Crystals of two elements: density, mean nearest-neighbour distance and formation energy

The density, mean nearest-neighbour distance and formation energy given here for 18 crystals of two elements are computed values. They come from PBEsol calculations carried out with GPAW. The mean atomic mass is derived from the formula of each crystal. It is not an output of the calculations.

| crystal | mean atomic mass (u) | density (g/cm³) | mean nearest-neighbour distance (Å) | formation energy (eV/atom) |
|---|---|---|---|---|
| KF (rock salt) | 29.05 | 2.592 | 2.650 | -2.712 |
| FeCl2 (Pnn2) | 42.25 | 3.650 | 2.401 | -0.684 |
| Hf2Ga (I4/mcm) | 142.23 | 12.249 | 2.767 | -0.420 |
| Co2B (I4/mcm) | 42.89 | 8.441 | 2.105 | -0.299 |
| CoGe (C2/m) | 65.78 | 8.472 | 2.370 | -0.292 |
| CaCd2 (I4/mmm) | 88.30 | 6.020 | 3.069 | -0.273 |
| CsN2 (I4/mmm) | 53.64 | 3.611 | 1.778 | -0.224 |
| Al3Co (Cu3Au type) | 34.97 | 4.343 | 2.664 | -0.209 |
| RuSe4 (C2/m) | 83.39 | 6.752 | 2.429 | -0.187 |
| TaAl (WC type) | 103.97 | 10.234 | 2.848 | -0.179 |
| LiAl (P4/mmm) | 16.96 | 1.831 | 2.715 | -0.088 |
| SrCu5 (P6/mmm) | 67.56 | 7.240 | 2.576 | -0.050 |
| Al5Ga3 (C2/m) | 43.01 | 4.257 | 2.793 | 0.022 |
| CsNa3 (P4/mmm) | 50.47 | 1.651 | 3.814 | 0.038 |
| PdRh2 (Immm) | 104.08 | 12.395 | 2.680 | 0.073 |
| SiSn (Amm2) | 73.40 | 4.551 | 2.501 | 0.123 |
| Co3Cu (Cu3Au type) | 60.09 | 9.277 | 2.478 | 0.134 |
| Ga2W (P6_3/mmc) | 107.76 | 10.793 | 2.527 | 0.566 |

Of all crystals listed, PdRh2 has the highest density (12.395 g/cm³). CsNa3 has the lowest density (1.651 g/cm³). Crystals with a higher mean atomic mass tend to have a higher density. The trend is not strict. CaCd2 and Co3Cu run against this trend. CaCd2 has the higher mean atomic mass (88.30 u against 60.09 u). Yet its density is lower, at 6.020 g/cm³ against 9.277 g/cm³. The volume per atom is 24.36 Å³ in CaCd2 and 10.75 Å³ in Co3Cu. This explains why CaCd2 is the less dense of the two despite its heavier atoms. Density is the ratio of mean atomic mass to volume per atom, and the volume term dominates here. FeCl2 and Co2B have nearly the same mean atomic mass, at 42.25 u and 42.89 u. Their densities differ clearly, at 3.650 g/cm³ and 8.441 g/cm³.